We calculated the volume per atom and basal-plane Drude plasma energy of 8 crystals of space group I4/mmm that contain ruthenium with r2SCAN, running the calculations in the unnamed code. The table gathers the results. The mean atomic mass in the table is not a result of the calculations. It follows directly from the chemical formula.

```
crystal   volume per atom (Å³)  basal-plane Drude plasma energy (eV)  mean atomic mass (u)
LaRu2Ge2                 18.82                                   3.2                  97.3
BaRu2P2                  19.93                                   3.7                  80.3
CaRu2P2                  16.14                                   3.9                  60.8
HfRu2Si2                 15.33                                   4.6                  87.4
Ta2AlRu                  16.04                                   5.7                 122.5
Ta2Ru                    16.47                                   6.1                 154.3
NbRu2                    15.14                                   6.8                  98.3
Ta2PtRu                  15.92                                   6.8                 164.5
```

In this table, basal-plane Drude plasma energy and mean atomic mass tend to move in the same direction, with a higher basal-plane Drude plasma energy in most cases pairing with a higher mean atomic mass. CaRu2P2 and LaRu2Ge2 run against this tendency. CaRu2P2 has the higher basal-plane Drude plasma energy of the two (3.9 eV and 3.2 eV), while its mean atomic mass is lower (60.8 u and 97.3 u). Group the crystals by whether they contain tantalum. The 3 that do have a mean basal-plane Drude plasma energy of 6.2 eV, the others one of 4.4 eV.